For 13 crystals of space group Imm2 that contain phosphorus, the table reports the volume per atom and density. These are calculated values: SIESTA was used with WC throughout. The mean atomic mass needs no calculation. It is given by the formula of each crystal.

```
crystal       volume per atom (Å³)  mean atomic mass (u)  density (g/cm³)
Al5AsP4                     21.173                 33.37            2.617
Al5As3P2                    22.227                 42.16            3.150
Al3As2P                     22.436                 43.63            3.229
Al2GaAsP2                   21.452                 43.43            3.361
Al3SbAsP                    24.346                 51.43            3.508
Al3Sb2As4P                  26.586                 65.51            4.092
Ga5As3P2                    22.083                 63.53            4.777
GaIn2AsP2                   24.853                 72.71            4.858
Ga3Sb2P                     25.979                 80.61            5.152
AlGaIn6Sb6P2                31.127                 98.63            5.262
In3SbAsP                    29.768                 95.35            5.319
In8Sb6AsP                   33.122                109.69            5.499
ZrMoP2                      16.128                 62.28            6.412
```

Looking at the mean atomic mass and the density side by side, the two tend to rise together. Ga3Sb2P and ZrMoP2 go against this tendency. The mean atomic mass of Ga3Sb2P (80.61 u) is higher than that of ZrMoP2 (62.28 u), yet its density (5.152 g/cm³) is lower than the density of ZrMoP2 (6.412 g/cm³). Compared with ZrMoP2, the crystal Ga3Sb2P has heavier atoms but still a lower density. The larger volume per atom explains this: 25.979 Å³ for Ga3Sb2P and 16.128 Å³ for ZrMoP2. Of all crystals in the table, ZrMoP2 has the highest density (6.412 g/cm³) and Al5AsP4 the lowest (2.617 g/cm³). For the 7 crystals in the table that contain aluminium, the density averages 3.603 g/cm³, while the remaining crystals average 5.336 g/cm³.